## Crystals that contain oxygen, calculated densities

The table below gives the densities of 13 crystals that contain oxygen, which I calculated with PBE in VASP. The mean atomic mass needs no calculation. I derived it from the formula of each crystal.

```json
[
  {"crystal": "In6O", "structure": "P4/mmm", "density (g/cm³)": 6.78, "mean atomic mass (u)": 100.70},
  {"crystal": "Ta2SiO3", "structure": "P3m1", "density (g/cm³)": 9.15, "mean atomic mass (u)": 73.00},
  {"crystal": "HfTeO4", "structure": "P6/mmm", "density (g/cm³)": 6.15, "mean atomic mass (u)": 61.68},
  {"crystal": "BeCdO2", "structure": "P4/nmm", "density (g/cm³)": 5.70, "mean atomic mass (u)": 38.36},
  {"crystal": "MnO", "structure": "zinc blende", "density (g/cm³)": 4.25, "mean atomic mass (u)": 35.47},
  {"crystal": "MnO", "structure": "NiAs type", "density (g/cm³)": 5.42, "mean atomic mass (u)": 35.47},
  {"crystal": "MgZn2O3", "structure": "I-4m2", "density (g/cm³)": 4.56, "mean atomic mass (u)": 33.84},
  {"crystal": "SrAl3O2", "structure": "P-3m1", "density (g/cm³)": 3.99, "mean atomic mass (u)": 33.43},
  {"crystal": "SbO6", "structure": "I4/mmm", "density (g/cm³)": 3.66, "mean atomic mass (u)": 31.11},
  {"crystal": "Mg2BeSeO2", "structure": "P-4m2", "density (g/cm³)": 3.47, "mean atomic mass (u)": 28.10},
  {"crystal": "TiO2", "structure": "Pc", "density (g/cm³)": 4.13, "mean atomic mass (u)": 26.62},
  {"crystal": "Al3O2", "structure": "P-3m1", "density (g/cm³)": 2.97, "mean atomic mass (u)": 22.59},
  {"crystal": "Na3AlO3", "structure": "Pm-3m", "density (g/cm³)": 2.92, "mean atomic mass (u)": 20.56}
]
```

Crystals with a higher mean atomic mass mostly have a higher density as well. The tendency does not hold for SbO6 and TiO2. Although SbO6 has the higher mean atomic mass, 31.11 u compared with 26.62 u, its density of 3.66 g/cm³ is lower than the 4.13 g/cm³ of TiO2. Although SbO6 has heavier atoms than TiO2, its density is lower. This follows from the volume per atom, which is 14.1 Å³ for SbO6 and 10.7 Å³ for TiO2. The larger volume outweighs the larger mass.

Because PBE usually gives slightly larger volumes than measured, the densities here are likely slightly too low.